Below are 19 crystals that contain oxygen. Their minimum direct gaps were calculated with PBE. The program was CP2K 2026.2. The crystal structures were relaxed beforehand with PBEsol. Unlike the other values, the mean atomic mass is fixed by the formula.

\begin{tabular}{lrr}
\hline
crystal & minimum direct gap (eV) & mean atomic mass (u) \\
\hline
BaSrHf2O6 (Cmmm) & 3.9 & 68 \\
Ba2CdWO6 (Fm-3m) & 3.4 & 67 \\
YIn2BiO6 (P-3m1) & 2.3 & 62 \\
NbBiO4 (Pnna) & 3.0 & 61 \\
La3YO6 (P3m1) & 4.0 & 60 \\
RbSbO2 (C2/c) & 2.2 & 60 \\
LaSc2BiO6 (I-42m) & 2.1 & 53 \\
Ce3ZrO8 (P4/mmm) & 2.0 & 53 \\
W3MoO12 (P4) & 0.7 & 52 \\
KLiTa2O6 (Pmm2) & 2.3 & 50 \\
Zn2SO (Cm) & 1.3 & 45 \\
AlGa2InO6 (P-3m1) & 2.3 & 38 \\
LaAl3O6 (P3m1) & 2.5 & 32 \\
Al3InO6 (Pm) & 2.0 & 29 \\
SrTiAl2O6 (R32) & 2.0 & 29 \\
Na3CuO2 (Ibam) & 1.2 & 27 \\
K2Li8TaNbO10 (P1) & 4.2 & 26 \\
Ti3SiO8 (P2/m) & 1.5 & 25 \\
TiSiO4 (P6\_3) & 4.1 & 23 \\
\hline
\end{tabular}

Sort the crystals by minimum direct gap. The mean atomic mass then follows no clear trend. The minimum direct gap ranges from 0.7 eV for W3MoO12 to 4.2 eV for K2Li8TaNbO10.